### Calculated maximum shift of a host atom and outward shift of the neighbours of point defects in crystals that contain bromine

For 17 point defects in crystals that contain bromine, the maximum shift of a host atom and outward shift of the neighbours were calculated with PBEsol, using GPAW. The results are given in the table below.

| crystal | crystal structure | defect | max. shift of a host atom (Å) | mean outward shift of neighbours (Å) |
|---|---|---|---|---|
| Cs2SnI5Br | I4mm | Sn vacancy, cell of 35 atoms | 1.79 | −0.007 |
| LiBr | wurtzite | Li vacancy, cell of 35 atoms | 0.06 | −0.022 |
| Cu4IBr3 | P-43m | Br vacancy, cell of 31 atoms | 0.95 | −0.944 |
| Cs2InAgBr6 | Fm-3m | In vacancy, cell of 39 atoms | 0.24 | 0.238 |
| Cs3Rb2I3Br2 | I4/mmm | Br-on-I antisite (next to 2 Cs and 4 Rb), cell of 30 atoms | 0.17 | −0.088 |
| Cs2Ge2I3Br3 | Cm | Br vacancy (next to 1 Ge), cell of 29 atoms | 0.40 | 0.392 |
| Li5BrCl4 | Immm | Li vacancy (site 3 of 3), cell of 29 atoms | 0.11 | 0.030 |
| K2BrCl | P4/mmm | Cl-on-Br antisite, cell of 32 atoms | 0.05 | −0.047 |
| BaBr2 | Pnma | Ba vacancy, cell of 23 atoms | 1.74 | −0.088 |
| Cs4LiFeBr8 | P4/mmm | Br vacancy (next to 1 Li), cell of 27 atoms | 0.62 | 0.619 |
| Na2BrN | P-6m2 | Na vacancy (next to 6 Br), cell of 31 atoms | 0.18 | 0.036 |
| Ge2PBr | – | Ge vacancy (5-fold site), sheet, cell of 31 atoms | 0.37 | 0.028 |
| Li2IBr | P3m1 | Li vacancy (next to 3 Br and 1 I), cell of 35 atoms | 0.15 | 0.069 |
| Cs6BrCl5 | Cmmm | Cl vacancy (site 2 of 3), cell of 23 atoms | 0.03 | 0.026 |
| LiAg2BrCl2 | P3m1 | Li vacancy, cell of 23 atoms | 0.12 | 0.097 |
| CsCaI2Br | Pmmm | I-on-Br antisite, cell of 30 atoms | 0.11 | 0.110 |
| RbMgHBr2 | Pmmm | Mg vacancy, cell of 29 atoms | 2.58 | −0.052 |

The outward shift of the neighbours ranges from −0.944 Å for the Br vacancy in Cu4IBr3 to 0.619 Å for the Br vacancy in Cs4LiFeBr8. No consistent pattern links the outward shift of the neighbours to the maximum shift of a host atom here.